For 7 point defects in crystals that contain niobium I calculated the change in volume per atom, distance to the site's neighbours and density of states near the Fermi level with rVV10, using the unnamed plane-wave code, and the following table sets out the results.

| crystal | crystal structure | defect | change in volume (%) | mean distance to neighbours (Å) | DOS within 0.4 eV of the Fermi level (states/eV per atom) |
|---|---|---|---|---|---|
| NbMoS4 | P-6m2 | 25% Sb | 6.237 | 3.044 | 0.256 |
| NbW3Se8 | P-6m2 | I-doped, cell of 36 atoms | 1.019 | 2.855 | 0.298 |
| NbS3 | P-1 | 12.5% Zr | −0.341 | 2.655 | 0.232 |
| NbS2 | CdI2 type | As-doped, cell of 27 atoms | 0.383 | 2.630 | 0.553 |
| NbWSe4 | P-6m2 | Cr-doped, cell of 24 atoms | −1.145 | 2.544 | 0.304 |
| NbWSe3S | Pmm2 | V-doped, cell of 24 atoms | −1.206 | 2.470 | 0.449 |
| NbWSe2S2 | Pm | 12.5% P | −0.111 | 2.462 | 0.547 |

I find the largest change in volume per atom for NbMoS4 with 25% Sb, at 6.237 %, and the smallest for V-doped NbWSe3S, at −1.206 %. On the whole, crystals with a larger distance to the site's neighbours also have a larger change in volume per atom, though the rule is not strict.

I would point to Cr-doped NbWSe4 and NbWSe2S2 with 12.5% P as a case that goes against this. Although Cr-doped NbWSe4 has the larger distance to the site's neighbours (2.544 Å, compared with 2.462 Å), its change in volume per atom (−1.145 %) is smaller than that of NbWSe2S2 with 12.5% P (−0.111 %). If I average the change in volume per atom over the 4 crystals that contain selenium, I get −0.361 %. For the rest the mean is 2.093 %.